Here are 6 crystals that contain scandium, and for each one we've got the volume per atom, birefringence and band gap, computed with PBEsol using the unnamed plane-wave code.

```
crystal,structure,volume per atom (Å³),"birefringence, extraordinary less ordinary index",band gap (eV)
CuScO2,P6_3/mmc,12.531,-0.1638,2.328
Sc3Al3GaB5N12,P31m,9.376,-0.1149,2.124
Sc2AlIn2N5,R3m,11.159,-0.0286,1.737
Sr2ScNbO6,Fm-3m,13.085,0.0000,2.772
ScF3,R-3c,16.220,0.0003,6.270
LuScAs2O8,I-4m2,12.039,0.1591,3.808
```

ScF3 has the largest band gap here, 6.270 eV. At the other end is Sc2AlIn2N5, with 1.737 eV. Roughly speaking, crystals with a larger volume per atom tend to have a larger band gap too. One exception is CuScO2 against LuScAs2O8: CuScO2 has the larger volume per atom (12.531 Å³ versus 12.039 Å³), but its band gap is smaller, 2.328 eV versus 3.808 eV. Not all of these crystals are known to be makeable. Some exist only on paper, and calculations like these don't settle the question.